# Calculated mean nearest-neighbour distance and surface energy for films that contain germanium

This report covers 15 films that contain germanium. Their mean nearest-neighbour distance and surface energy were obtained from PET-OMat-S calculations carried out with UPET 0.3.1.

```
crystal,crystal structure,film,mean nearest-neighbour distance (Å),surface energy (J/m²)
Ge2BiSbTe5(010),Cm,12.1 Å,2.84,0.06
YTiGe(100),P4/nmm,8.0 Å,2.76,1.45
Ge2SnTe2Se(11-20),P3m1,8.4 Å,2.75,0.20
ZrGe2(010),Cmcm,22.3 Å,2.73,1.17
TiGe2(010),Immm,8.8 Å,2.72,1.35
ZrPtGe(110),half-Heusler,10.8 Å,2.62,1.76
TaSiGe(0001),P3_212,11.1 Å,2.61,1.67
MoSiGe(110),I4mm,9.3 Å,2.59,1.68
PtGe(010),Pnma,7.4 Å,2.49,1.02
Ni2Ge(10-10),P6_3/mmc,10.3 Å,2.38,1.60
CoPtSiGe(100),P2_1,9.6 Å,2.38,0.65
Ge3C(11-20),P-6m2,7.2 Å,2.12,0.01
HgGeAsN(11-20),P3m1,3.9 Å,2.03,0.23
Si2Ge5C3(11-20),R3m,3.5 Å,1.95,0.51
Ge3N4(0001),P6_3/m,7.7 Å,1.81,1.95
```

The highest surface energy belongs to Ge3N4(0001) (1.95 J/m²), the lowest surface energy to Ge3C(11-20) (0.01 J/m²). We looked for a trend between the mean nearest-neighbour distance and the surface energy here and found none worth stating. Ge2SnTe2Se(11-20) and TiGe2(010) have almost the same mean nearest-neighbour distance, 2.75 Å and 2.72 Å, but their surface energy differs clearly, 0.20 J/m² against 1.35 J/m².